The table lists the formation energy and maximum zone-centre phonon frequency without LO shift of 8 crystals of space group R-3m, calculated with PET-MAD-S 1.6 in UPET. The mean atomic mass is not a calculated result. It follows from the chemical formula.

| crystal | formation energy (eV/atom) | max. phonon at Γ, no LO shift (cm⁻¹) | mean atomic mass (u) |
|---|---|---|---|
| AlGaAu6F12 | -1.52 | 611 | 75 |
| ZnHgSe2 | -0.31 | 163 | 106 |
| Y2In5N7 | -0.55 | 579 | 61 |
| AlGaCu6F12 | -1.89 | 606 | 35 |
| LuAgS2 | -1.54 | 281 | 87 |
| AlGaAg6F12 | -2.00 | 664 | 49 |
| BaHgF4 | -2.88 | 313 | 69 |
| Nb3N2 | -1.01 | 484 | 61 |

At 664 cm⁻¹, the maximum zone-centre phonon frequency without LO shift of AlGaAg6F12 is the highest in the table. At 163 cm⁻¹, that of ZnHgSe2 is the lowest. Mean atomic mass and maximum zone-centre phonon frequency without LO shift mostly change in opposite directions, with higher mean atomic masses going along with lower maximum zone-centre phonon frequencies without LO shift. AlGaAu6F12 and Nb3N2 go against this. AlGaAu6F12 has the higher mean atomic mass (75 u against 61 u), yet its maximum zone-centre phonon frequency without LO shift, 611 cm⁻¹, is higher than that of Nb3N2, 484 cm⁻¹. Averaged over the 3 crystals that contain gallium, the maximum zone-centre phonon frequency without LO shift is 627 cm⁻¹. For the remaining crystals it is 364 cm⁻¹.